## Computed maximum shift of a host atom and density of states near the Fermi level for point defects in crystals that contain silver

Listed here are 10 point defects in crystals that contain silver together with their maximum shift of a host atom and density of states near the Fermi level. All values were obtained from PBEsol calculations carried out in Quantum ESPRESSO.

| crystal | crystal structure | defect | max. shift of a host atom (Å) | DOS within 0.4 eV of the Fermi level (states/eV per atom) |
|---|---|---|---|---|
| AgAu2 | P-3m1 | O interstitial, cell of 28 atoms | 0.195 | 0.312 |
| Mg6AgAu | P4/mmm | Ag vacancy, cell of 31 atoms | 0.097 | 0.340 |
| MgAg | R-3m | Ag-on-Mg antisite, cell of 32 atoms | 0.074 | 0.321 |
| MgCdAg2 | Heusler | Cd-on-Ag antisite, cell of 32 atoms | 0.066 | 0.264 |
| ScAg | CsCl type | Ag vacancy, cell of 31 atoms | 0.064 | 1.002 |
| Cu3Ag | Cu3Au type | Cu-on-Ag antisite, cell of 32 atoms | 0.055 | 0.315 |
| BaAg5 | P6/mmm | Ag vacancy (8-fold site), cell of 35 atoms | 0.050 | 0.418 |
| AgW3 | Cu3Au type | Ag vacancy, cell of 31 atoms | 0.049 | 0.614 |
| Ag3Au | P-6m2 | Ag vacancy (next to 9 Ag and 3 Au), cell of 35 atoms | 0.041 | 0.315 |
| InAg3 | P-3m1 | In-on-Ag antisite (next to 12 Ag), cell of 36 atoms | 0.030 | 0.309 |

The density of states near the Fermi level and the maximum shift of a host atom of these crystals show no evident connection. A similar density of states near the Fermi level, 0.312 states/eV per atom for the O interstitial in AgAu2 and 0.309 states/eV per atom for the In-on-Ag antisite in InAg3, does not imply a similar maximum shift of a host atom here, since the values are 0.195 Å and 0.030 Å. Among these crystals, the Ag vacancy in ScAg shows the highest density of states near the Fermi level (1.002 states/eV per atom), while the Cd-on-Ag antisite in MgCdAg2 shows the lowest (0.264 states/eV per atom).